Table of minimum direct gaps for crystals of space group Pmm2

We use GPAW 26.7.0 to calculate, with r2SCAN, the minimum direct gaps of 11 crystals of space group Pmm2. The table collects the results. The calculations start from crystal structures that PBE has already relaxed. Unlike the other columns, the mean atomic mass is not a calculated result but follows from the formula.

| crystal | mean atomic mass (u) | minimum direct gap (eV) |
|---|---|---|
| Mg2ScTaO6 | 37.05 | 3.37 |
| Y2ScAlN4 | 38.22 | 1.79 |
| CaTi2PbO6 | 43.90 | 3.32 |
| SrTi2PbO6 | 48.65 | 3.24 |
| Sr2ScTaO6 | 49.71 | 2.09 |
| Ta3NbO10 | 56.84 | 2.91 |
| AlIn3P4 | 61.92 | 1.41 |
| ZrTiPb2O6 | 64.95 | 2.74 |
| AlGaSbAs | 73.35 | 0.60 |
| CsInSO | 73.95 | 0.83 |
| CsScTeSe | 96.11 | 2.01 |

Where the mean atomic mass is higher, the minimum direct gap tends to be smaller. Compare Ta3NbO10 and Y2ScAlN4. The mean atomic mass of Ta3NbO10 is higher, 56.84 u against 38.22 u, but its minimum direct gap is larger: 2.91 eV against 1.79 eV.

The 3 crystals that contain aluminium have a mean minimum direct gap of 1.27 eV, while the others average 2.56 eV. Of all entries, Mg2ScTaO6 shows the largest minimum direct gap (3.37 eV), while AlGaSbAs shows the smallest minimum direct gap (0.60 eV).